Band gap, electron affinity and ionisation energy across films with (0001) faces

Below are calculated band gap, electron affinity and ionisation energy for 9 films with (0001) faces. Method: PBEsol, program: Quantum ESPRESSO.

```
crystal,crystal structure,film,band gap (eV),electron affinity (eV),ionisation energy (eV)
C(0001),P6_3/mmc,"8.3 Å, H-capped",2.7,0.85,3.6
CaMg2Bi2(0001),P-3m1,22.8 Å,0.6,3.18,3.8
Ge(0001),P6_3/mmc,"6.6 Å, H-capped",0.7,3.93,4.6
SiSn(0001),P6_3/mmc,"6.9 Å, H-capped",0.7,3.97,4.7
Si5Se2O8(0001),–,"9 Å, Se at the surface",2.4,4.09,6.5
KMo3Te3(0001),P6_3/m,9.1 Å,0.2,4.16,4.4
Si7S2O12(0001),–,"13 Å, S at the surface",3.0,4.19,7.1
Ga3NO3(0001),P6_3/m,4.7 Å,0.8,4.65,5.5
Si3F(0001),–,"10 Å, H-capped, F at the surface",0.5,5.74,6.3
```

- The largest electron affinity belongs to Si3F(0001) (5.74 eV), the smallest to C(0001) (0.85 eV).
- Ionisation energy and electron affinity tend to move together here. The crystals with a higher ionisation energy mostly show a larger electron affinity.
- Compare SiSn(0001) and KMo3Te3(0001): SiSn(0001) has an ionisation energy of 4.7 eV and KMo3Te3(0001) one of 4.4 eV, so SiSn(0001) has the higher ionisation energy. Its electron affinity is smaller, though: 3.97 eV for SiSn(0001), 4.16 eV for KMo3Te3(0001).
- Averaged over the 4 crystals that contain silicon, the electron affinity is 4.50 eV. For the rest it is 3.35 eV.